## Calculated band gaps of crystals of two elements

The table lists the band gaps of 9 crystals of two elements, calculated with HSE06@PBE in GPAW 26.7.0. These calculations used structures relaxed in advance with PBE. The mean atomic mass is not a result of the calculations. It follows from the chemical formula.

| crystal | structure | band gap (eV) | mean atomic mass (u) |
|---|---|---|---|
| BN | zinc blende | 5.85 | 12 |
| CO2 | P6_322 | 7.77 | 15 |
| KCl | zinc blende | 6.00 | 37 |
| GaN | zinc blende | 2.74 | 42 |
| K3Sb | P6_3/mmc | 0.90 | 60 |
| AgCl | rock salt | 2.36 | 72 |
| ZnSe | zinc blende | 2.11 | 72 |
| Al2Te3 | R3 | 1.31 | 87 |
| SrTe2 | Pa-3 | 2.48 | 114 |

Crystals with a higher mean atomic mass generally have a smaller band gap. SrTe2 departs from this tendency: its mean atomic mass is higher than that of K3Sb (114 u against 60 u), yet its band gap is larger (2.48 eV against 0.90 eV). The band gap is largest for CO2, at 7.77 eV, and smallest for K3Sb, at 0.90 eV.